Below, 10 crystals of four elements are listed together with their shear modulus, minimum optical phonon frequency and mean nearest-neighbour distance. All values were computed in MACE with MACE-MPA-0.

\begin{tabular}{lrrrr}
\hline
crystal & structure & shear modulus (GPa) & min. optical phonon at Γ (cm⁻¹) & mean nearest-neighbour distance (Å) \\
\hline
SrHfNi2Sb2 & R3m & 38 & 70.09 & 2.6419 \\
WMo2Si5Ge & Cm & 175 & 143.78 & 2.5986 \\
Sc4TiPN4 & Cm & 105 & 107.52 & 2.1930 \\
Ge4Te2SeS & C2/m & 33 & -80.48 & 2.8215 \\
Zr2TiTa5Si4 & Cmm2 & 98 & 71.97 & 2.6449 \\
NbWMoSi6 & Fmm2 & 173 & 137.77 & 2.6140 \\
Fe5CoNiPt & P4/mmm & 59 & 97.30 & 2.5338 \\
CaGe2PbO6 & Fm-3m & 100 & -160.12 & 2.0909 \\
SrMgCuAs2 & P3m1 & 26 & 80.39 & 2.7037 \\
Al6Co2RhRu3 & P2/m & 119 & 124.28 & 2.5349 \\
\hline
\end{tabular}

The highest minimum optical phonon frequency in the table belongs to WMo2Si5Ge (143.78 cm⁻¹), the lowest minimum optical phonon frequency to CaGe2PbO6 (-160.12 cm⁻¹). A higher shear modulus is, for most entries, accompanied by a higher minimum optical phonon frequency.

CaGe2PbO6 and SrMgCuAs2 run counter to this tendency. With 100 GPa, CaGe2PbO6 has a higher shear modulus than SrMgCuAs2 with 26 GPa, but a lower minimum optical phonon frequency: -160.12 cm⁻¹ compared with 80.39 cm⁻¹. Among the entries, 3 crystals contain germanium. Their mean minimum optical phonon frequency is -32.27 cm⁻¹, against 98.47 cm⁻¹ for the rest of the table.

Imaginary phonon frequencies are listed in the table as negative values. Any such value shows that the structure, in this form, is not stable.